# The density and lattice parameter a of some crystals of space group Imm2 that contain arsenic

We calculated the density and lattice parameter a of 8 crystals of space group Imm2 that contain arsenic with r2SCAN+D3(BJ)-ATM. The calculations were run in the unnamed plane-wave code. The results are in the table. The mean atomic mass follows from the formula alone. It is not a result of the calculations.

```
crystal,mean atomic mass (u),density (g/cm³),a (Å)
Al3AsP2,36.3,2.9,3.9072
Ga2InAs3,79.8,5.5,4.0874
AlGa2As3,65.2,4.8,3.9990
In3Sb2As,110.5,5.7,4.5157
In5SbAs4,99.6,5.6,4.3680
In3AsP2,80.2,5.1,4.2079
Al5SbAs4,55.6,3.9,4.0709
Ga3AsP2,57.7,4.6,3.8906
```

Crystals with a larger lattice parameter a mostly have a higher mean atomic mass as well. This is a trend, not a strict rule. The trend does not hold for Al3AsP2 and Ga3AsP2. Al3AsP2 has a lattice parameter a of 3.9072 Å and Ga3AsP2 one of 3.8906 Å. Still, the mean atomic mass of Al3AsP2 is lower: 36.3 u against 57.7 u. We can follow one element down its group: Al3AsP2 3.9072 Å, Ga3AsP2 3.8906 Å, In3AsP2 4.2079 Å. The lattice parameter a does not follow a single direction.